### Calculated maximum gap near the Fermi level, change in volume per atom, distance to the site's neighbours and maximum atomic spin moment of point defects in crystals that contain oxygen

Here are 7 point defects in crystals that contain oxygen, each with its maximum gap near the Fermi level, change in volume per atom, distance to the site's neighbours and maximum atomic spin moment as calculated with PBEsol in Quantum ESPRESSO.

```
crystal    crystal structure                      defect  max. gap near the Fermi level (eV)  change in volume (%)  mean distance to neighbours (Å)  max. spin moment of an atom (μB)
Ga3PO7                   R3m   N-doped, cell of 33 atoms                                2.90                 0.680                            1.638                              0.32
Mg2TiGeO6                 R3  Cu-doped, cell of 40 atoms                                1.86                −0.107                            2.100                              0.62
Cu2GeO4             I4_1/amd  Li-doped, cell of 28 atoms                                0.66                −2.596                            1.974                              0.47
BaTi2PbO6               Pmm2                     8.33% N                                0.96                 2.768                            2.012                              0.55
SiGeO4                    Cm                     16.7% B                                4.17                −4.241                            1.463                              0.23
Al3NO3                  R-3m   C-doped, cell of 28 atoms                                2.20                 1.362                            1.964                              0.41
ScAsO4              I4_1/amd                      25% Si                                3.50                −1.399                            1.638                              0.16
```

Crystals with a larger distance to the site's neighbours tend to have a smaller maximum gap near the Fermi level. Cu-doped Mg2TiGeO6 and Li-doped Cu2GeO4 run the other way. The distance to the site's neighbours of Cu-doped Mg2TiGeO6, at 2.100 Å, is larger than the 1.974 Å of Li-doped Cu2GeO4, yet the maximum gap near the Fermi level of Cu-doped Mg2TiGeO6 is larger, at 1.86 eV against 0.66 eV.